**Single layers and their computed effective electron mass and effective hole mass**

The table below lists effective electron mass and effective hole mass for 12 single layers, all calculated with LDA in Quantum ESPRESSO 7.5. The structures used here had already been relaxed with r2SCAN.

```json
[
  {"crystal": "Ga2TeSe", "electron mass (mₑ)": 0.1, "hole mass (mₑ)": 0.18},
  {"crystal": "In2TeSe", "electron mass (mₑ)": 0.2, "hole mass (mₑ)": 0.22},
  {"crystal": "ScSbSe3", "electron mass (mₑ)": 0.2, "hole mass (mₑ)": 0.39},
  {"crystal": "ZrSn3S8", "electron mass (mₑ)": 0.4, "hole mass (mₑ)": 0.35},
  {"crystal": "Al2TeSe", "electron mass (mₑ)": 0.4, "hole mass (mₑ)": 0.23},
  {"crystal": "SiPH6F", "electron mass (mₑ)": 0.5, "hole mass (mₑ)": 3.54},
  {"crystal": "Mo2TeSe2S", "electron mass (mₑ)": 0.5, "hole mass (mₑ)": 0.64},
  {"crystal": "GePH6F", "electron mass (mₑ)": 0.5, "hole mass (mₑ)": 3.54},
  {"crystal": "ZrS3", "electron mass (mₑ)": 0.5, "hole mass (mₑ)": 0.48},
  {"crystal": "ZrTiS6", "electron mass (mₑ)": 0.6, "hole mass (mₑ)": 0.46},
  {"crystal": "Mo4Te3Se4S", "electron mass (mₑ)": 0.7, "hole mass (mₑ)": 0.68},
  {"crystal": "PH6CF", "electron mass (mₑ)": 0.8, "hole mass (mₑ)": 2.95}
]
```

The 3 crystals that contain fluorine have a mean effective hole mass of 3.34 mₑ, and the others one of 0.40 mₑ. The effective electron mass and the effective hole mass tend to go up together: where the effective electron mass is larger, the effective hole mass is mostly larger as well.

The tendency does not hold for ZrTiS6 and SiPH6F. The effective electron mass is 0.6 mₑ for ZrTiS6 and 0.5 mₑ for SiPH6F, while the effective hole mass is 0.46 mₑ and 3.54 mₑ respectively, so the effective hole mass of ZrTiS6 is smaller. A further counterexample: Mo4Te3Se4S has a larger effective electron mass than GePH6F, 0.7 mₑ compared with 0.5 mₑ, and still its effective hole mass (0.68 mₑ) is smaller than that of GePH6F (3.54 mₑ).